Films that contain tellurium: electron affinity, ionisation energy and minimum direct gap

This file covers 9 films that contain tellurium. Their electron affinity, ionisation energy and minimum direct gap are results of calculations with WC in GPAW, not measured values. The geometries used here were obtained from an earlier relaxation with r2SCAN.

| crystal | crystal structure | film | electron affinity (eV) | ionisation energy (eV) | minimum direct gap (eV) |
|---|---|---|---|---|---|
| Ca2TeSe(11-20) | R3m | 7.1 Å | 2.636 | 4.81 | 2.23 |
| HgZnTe2(11-20) | R3m | 4.4 Å | 3.453 | 5.21 | 1.88 |
| MgHg2Te3(100) | I-4m2 | 4.6 Å | 3.633 | 5.26 | 1.63 |
| Zn4TeSe2S(100) | I-42m | 5.7 Å | 3.735 | 5.78 | 2.05 |
| Cd3TeSeS(100) | Imm2 | 4.4 Å | 3.779 | 5.41 | 1.63 |
| Cd2TeSe(100) | P4/nmm | 8.3 Å | 3.876 | 4.86 | 0.98 |
| MgHgTeSe(11-20) | R3m | 6.7 Å | 3.917 | 5.35 | 1.44 |
| ZnCdTeSe(11-20) | R3m | 6.4 Å | 3.949 | 5.46 | 1.51 |
| Pb4Te3S(100) | C2/m | 21.8 Å | 4.386 | 5.10 | 0.77 |

Within the table, the minimum direct gap is largest for Ca2TeSe(11-20), at 2.23 eV, and smallest for Pb4Te3S(100), at 0.77 eV. Crystals with a larger minimum direct gap tend to have a smaller electron affinity, although the relation is not strict. The tendency does not hold for ZnCdTeSe(11-20) and Cd2TeSe(100). Although the minimum direct gap of ZnCdTeSe(11-20) is larger (1.51 eV compared with 0.98 eV), its electron affinity, 3.949 eV, is larger than that of Cd2TeSe(100), 3.876 eV.